# Crystals of three elements: minimum direct gaps

For 7 crystals of three elements, we calculated the minimum direct gaps with LDA as implemented in Quantum ESPRESSO. Unlike the other columns, the mean atomic mass was not calculated but taken from the formula.

| crystal | structure | minimum direct gap (eV) | mean atomic mass (u) |
|---|---|---|---|
| Cd3HgTe4 | P-43m | 0.175 | 131.0 |
| LaAlH6 | R-3m | 2.847 | 21.5 |
| Ga5As3P2 | I-4m2 | 0.958 | 63.5 |
| HfTiO4 | Pmc2_1 | 3.153 | 48.4 |
| HfTi3O8 | C222 | 2.283 | 37.5 |
| Al3GaSb4 | Pm | 0.528 | 79.7 |
| TaGaO4 | P1 | 4.015 | 52.4 |

On the whole, the mean atomic mass and the minimum direct gap move in opposite directions, with a higher mean atomic mass mostly matching a smaller minimum direct gap. TaGaO4 and LaAlH6 run against this tendency. TaGaO4 has the higher mean atomic mass of the two (52.4 u against 21.5 u), yet its minimum direct gap is larger (4.015 eV against 2.847 eV). Across the table, the minimum direct gap spans from 0.175 eV for Cd3HgTe4 up to 4.015 eV for TaGaO4. A mean minimum direct gap of 3.150 eV is found for the 3 crystals that contain oxygen, while the other crystals average 1.127 eV.